### Films with (001) faces: calculated work function and density of states near the Fermi level

For 9 films with (001) faces, the work function and density of states near the Fermi level were calculated with PW91 using Quantum ESPRESSO 7.5 and are given below. All calculations start from structures relaxed with PBEsol.

| crystal | crystal structure | film | work function (eV) | DOS within 0.2 eV of the Fermi level (states/eV per atom) |
|---|---|---|---|---|
| ZrN(001) | rock salt | 11.4 Å | 2.317 | 0.343 |
| ScB12(001) | Fm-3m | 3.7 Å | 5.902 | 0.398 |
| WMo(001) | Pmmm | 15.6 Å | 4.666 | 0.658 |
| AlPt(001) | P2_13 | 9.7 Å | 4.529 | 0.327 |
| SnSb(001) | rock salt | 15.2 Å | 4.220 | 0.514 |
| Zr2Ag(001) | I4/mmm | 6.0 Å | 3.876 | 1.749 |
| HfN(001) | rock salt | 9.0 Å | 2.263 | 0.442 |
| Ga2Cu(001) | P4/mmm | 11.5 Å | 4.742 | 0.394 |
| ScP(001) | rock salt | 10.5 Å | 4.403 | 0.126 |

A plot of the density of states near the Fermi level against the work function would show no clear trend for this set. In this set, ScP(001) has the lowest density of states near the Fermi level, 0.126 states/eV per atom, and Zr2Ag(001) the highest, 1.749 states/eV per atom.